For 6 sheets that contain sulfur, the density of states near the Fermi level and net spin moment per atom were calculated with LDA in GPAW. The values are collected in the following table. Structural relaxation preceded these calculations and was performed with rev-vdW-DF2.

| crystal | form | DOS within 0.2 eV of the Fermi level (states/eV per atom) | net moment per atom (μB) |
|---|---|---|---|
| HfVTe2S2 | single layer | 0.69 | 0.2 |
| HfCrTe2S2 | single layer | 0.41 | 0.4 |
| Ga2FeS4 | single layer | 0.67 | 0.5 |
| CrSbS3 | 3 layers | 0.47 | 0.6 |
| MnFeP2S6 | single layer | 0.88 | 0.8 |
| MnSeS | 2 layers | 0.51 | 0.9 |

The net spin moment per atom and the density of states near the Fermi level show no clear relation in this table. Among these crystals, MnFeP2S6 has the highest density of states near the Fermi level, at 0.88 states/eV per atom, and HfCrTe2S2 the lowest, at 0.41 states/eV per atom.